## The volume per atom, maximum zone-centre phonon frequency without LO shift and density of crystals of space group Cm that contain arsenic

Here are the volume per atom, maximum zone-centre phonon frequency without LO shift and density I calculated for 12 crystals of space group Cm that contain arsenic, using GFN1-xTB as implemented in tblite. The mean atomic mass is listed only for reference, since it follows from the formula rather than from the calculations. Calculations of this kind don't show whether all of these crystals can actually be made, and some of them exist only on paper.

| crystal | volume per atom (Å³) | mean atomic mass (u) | max. phonon at Γ, no LO shift (cm⁻¹) | density (g/cm³) |
|---|---|---|---|---|
| B3AsN2 | 10.28 | 22.6 | 1123.2 | 3.6 |
| Al8AsP7 | 21.45 | 31.7 | 389.1 | 2.5 |
| InB5As3N3 | 11.75 | 36.3 | 1265.3 | 5.1 |
| Al6SbAsP4 | 21.81 | 40.2 | 418.3 | 3.1 |
| Ga5SbAs2P4 | 23.28 | 62.0 | 355.8 | 4.4 |
| Ga4SbAs2P3 | 23.81 | 64.3 | 340.9 | 4.5 |
| AlGaInAs3 | 23.55 | 72.7 | 358.1 | 5.1 |
| In5AsP3N | 24.61 | 75.6 | 408.2 | 5.1 |
| Ga4SbAs5 | 23.70 | 77.5 | 243.5 | 5.4 |
| In7SbAs2P4 | 27.88 | 85.7 | 341.9 | 5.1 |
| In5As4P | 27.75 | 90.5 | 329.7 | 5.4 |
| In5SbAs4 | 29.31 | 99.6 | 229.6 | 5.6 |

In5SbAs4 comes out with the highest density in the table (5.6 g/cm³), and Al8AsP7 with the lowest density (2.5 g/cm³). The density and the mean atomic mass broadly go together here, so that a higher density usually comes with a higher mean atomic mass. An example that does not follow the pattern is InB5As3N3, whose density of 5.1 g/cm³ exceeds the 4.5 g/cm³ of Ga4SbAs2P3, while the mean atomic mass of InB5As3N3 (36.3 u) is lower than that of Ga4SbAs2P3 (64.3 u). Density is the mean atomic mass divided by the volume per atom, so the heavier atoms of Ga4SbAs2P3 are outweighed by the room they take up, 23.81 Å³ per atom against 11.75 Å³ for InB5As3N3. That is why Ga4SbAs2P3 ends up the less dense of the two. The mean density is 3.6 g/cm³ for the 3 crystals that contain aluminium and 4.9 g/cm³ for all the others.